**Crystals of four elements: Poisson's ratio, density and transverse speed of sound**

The table lists the Poisson's ratio, density and transverse speed of sound of 13 crystals of four elements. All values were calculated with PBEsol in the unnamed code.

| crystal | structure | Poisson's ratio | density (g/cm³) | transverse speed of sound (km/s) |
|---|---|---|---|---|
| In2Ag2TeSe3 | Fmm2 | 0.37 | 5.9 | 1.54 |
| GaCd2AgSe4 | I-42m | 0.36 | 5.7 | 1.73 |
| BaSr2Pt3Sb3 | R32 | 0.33 | 8.6 | 1.75 |
| Al2Cu2S3O | Pm | 0.33 | 4.1 | 2.96 |
| MnCoRuSi | F-43m | 0.31 | 8.6 | 3.56 |
| AlIn3P3N | P3m1 | 0.31 | 4.6 | 2.72 |
| In6Sb2AsP3 | P3m1 | 0.31 | 5.3 | 2.14 |
| TiNbAl2Ru4 | R-3m | 0.30 | 8.9 | 3.52 |
| Ba2NbBiO6 | P4/mmm | 0.28 | 7.2 | 2.93 |
| Ba2Ti2S5O | I4/mmm | 0.27 | 4.5 | 3.28 |
| Na2La2Si3O10 | I4/mmm | 0.26 | 5.2 | 4.16 |
| Hf2WCN2 | P3m1 | 0.24 | 14.3 | 3.57 |
| TiTaNb2C4 | I-4m2 | 0.21 | 8.9 | 5.05 |

Crystals with a higher transverse speed of sound mostly have a lower Poisson's ratio. MnCoRuSi and Ba2NbBiO6 form an exception. MnCoRuSi has the higher transverse speed of sound of the two, with 3.56 km/s against 2.93 km/s. Its Poisson's ratio, however, is higher, with 0.31 against 0.28.

Of the crystals in the table, 3 contain titanium. For these, the transverse speed of sound averages 3.95 km/s. For the rest, it averages 2.71 km/s. MnCoRuSi has a transverse speed of sound of 3.56 km/s, close to the 3.57 km/s of Hf2WCN2. Its Poisson's ratio of 0.31 is clearly apart from the 0.24 of Hf2WCN2.